### Point defects in crystals that contain silicon and their calculated change in volume per atom and gap between filled and empty levels

The table below collects the change in volume per atom and gap between filled and empty levels of 11 point defects in crystals that contain silicon, all of which were calculated at the HSE06 level with VASP.

\begin{tabular}{lrrrr}
\hline
crystal & crystal structure & defect & change in volume (\%) & gap between filled and empty levels (eV) \\
\hline
Y2Si2O7 & C2/m & 25\% Sc & -3.101 & 6.7 \\
SiO2 & P4\_12\_12 & 12.5\% C & 8.463 & 3.8 \\
Si2SnN4 & Cc & O-doped, cell of 28 atoms & 0.479 & 0.9 \\
SiC & P6\_3mc & 6.25\% Ni & 0.364 & 0.0 \\
CdSiP2 & I-42d & 25\% Zn & -2.426 & 2.0 \\
Si3Bi2O9 & P6\_3/m & Sb-doped, cell of 28 atoms & -0.208 & 5.3 \\
Cu2HgSiTe4 & I-42m & Ga-doped, cell of 40 atoms & -0.053 & 0.0 \\
Sc2Si2O7 & C2/m & Y-doped, cell of 33 atoms & 1.615 & 6.5 \\
Mg8SiGe3 & Pm-3m & Sb-doped, cell of 24 atoms & 2.145 & 0.0 \\
Si & Cmcm & Ni-doped, cell of 36 atoms & -1.001 & 0.4 \\
ZnSiO3 & R3m & 8.33\% N & 0.433 & 2.5 \\
\hline
\end{tabular}

No consistent connection between the gap between filled and empty levels and the change in volume per atom emerges from these data. A mean gap between filled and empty levels of 5.0 eV is found for the 5 crystals that contain oxygen, whereas the others reach an average of 0.6 eV.